**Table of crystals of space group P-4m2: shear modulus, Poisson's ratio and elastic constant C11**

Below, the shear modulus, Poisson's ratio and elastic constant C11 of 15 crystals of space group P-4m2 are shown. These values were obtained from PET-MAD-S 1.6 calculations in UPET.

| crystal | shear modulus (GPa) | Poisson's ratio | C11 (GPa) |
|---|---|---|---|
| CuInS2 | 24 | 0.35 | 117.5 |
| Al4As3P | 42 | 0.25 | 134.1 |
| Ga2SbP | 37 | 0.25 | 117.7 |
| Hg4Te3Se | 11 | 0.37 | 60.1 |
| LiIn3Sb2Te2 | 16 | 0.29 | 63.3 |
| Al3Ga3Ag2 | 12 | 0.43 | 120.1 |
| B2PN | 186 | 0.18 | 444.4 |
| TiAlN2 | 97 | 0.29 | 338.9 |
| HfSnC2 | 54 | 0.33 | 256.0 |
| CdPbAs2 | 19 | 0.34 | 78.3 |
| SiGeC6 | 251 | 0.16 | 601.9 |
| KYCdN2 | 20 | 0.29 | 102.3 |
| Ge3Sn | 29 | 0.27 | 96.6 |
| Pb3C | 4 | 0.45 | 43.2 |
| BeHgS2 | 33 | 0.31 | 122.8 |

Crystals with a higher shear modulus mostly have a higher elastic constant C11 as well. This is a tendency, not a strict rule. Ge3Sn is an exception. Its shear modulus is higher than that of Al3Ga3Ag2 (29 GPa against 12 GPa). Yet its elastic constant C11, 96.6 GPa, is lower than that of Al3Ga3Ag2, 120.1 GPa.